**A table of computed minimum direct gaps for crystals that contain sodium**

We calculated the minimum direct gaps of 9 crystals that contain sodium with PBE. The runs were done in Quantum ESPRESSO. The table below collects the results. All structures had been relaxed with PBEsol before these calculations. Unlike the other columns, the mean atomic mass comes from the formula.

```
crystal            minimum direct gap (eV)  mean atomic mass (u)
NaLaHf2O6 (I-42m)                      4.3                    61
Na2TaNbO6 (R3)                         2.7                    42
NaLaSn2O6 (I-42m)                      2.1                    50
Na2NbBiO6 (R3)                         1.6                    44
NaCu3O2 (R-3m)                         1.3                    41
Na4BN2Cl (P4/mmm)                      1.1                    21
Na2Li2TeO (R3m)                        1.0                    34
Na3BiO4 (Cmmm)                         0.9                    43
NaLaPb2O6 (I-42m)                      0.2                    67
```

The table gives no clear link between the minimum direct gap and the mean atomic mass.